Each row is one of 16 crystals of space group Imm2. The columns give the Young's modulus and mean nearest-neighbour distance. These are calculated values, obtained with PET-OMat-S in UPET.

| crystal | Young's modulus (GPa) | mean nearest-neighbour distance (Å) |
|---|---|---|
| Ta5NbC2N4 | 428 | 2.112 |
| TaNb2CN2 | 378 | 2.181 |
| CrOsW2O12 | 240 | 1.877 |
| VNiCu | 199 | 2.511 |
| Sc2Al2GaN5 | 184 | 1.958 |
| Ti3MoCN | 183 | 2.044 |
| TiNb3N2 | 169 | 2.085 |
| Al3AsPN | 137 | 2.198 |
| Ga7As2P3N2 | 130 | 2.260 |
| Al2GaAsP2 | 112 | 2.406 |
| InB2Sb3 | 96 | 2.400 |
| Ga2In3Sb3As2 | 60 | 2.700 |
| Zn3Te2Se | 57 | 2.555 |
| AlIn2Sb3 | 52 | 2.757 |
| MnZnCdSe3 | 47 | 2.547 |
| MgZnHg3Te5 | 38 | 2.808 |

The table shows a trend. Where the mean nearest-neighbour distance is larger, the Young's modulus is mostly lower. Compare VNiCu and Al3AsPN. VNiCu has the larger mean nearest-neighbour distance, 2.511 Å against 2.198 Å. But its Young's modulus is higher, 199 GPa against 137 GPa. Likewise, Ta5NbC2N4 has a larger mean nearest-neighbour distance than Sc2Al2GaN5, 2.112 Å against 1.958 Å, but a higher Young's modulus, 428 GPa against 184 GPa. MgZnHg3Te5 has the largest mean nearest-neighbour distance in the table, 2.808 Å. CrOsW2O12 has the smallest mean nearest-neighbour distance, 1.877 Å. The mean nearest-neighbour distance is almost equal for TaNb2CN2 and Al3AsPN, at 2.181 Å and 2.198 Å. The Young's modulus is not: 378 GPa for TaNb2CN2, 137 GPa for Al3AsPN.

Not all of these crystals may be possible to make. Calculations of this kind do not show this. Some exist only on paper.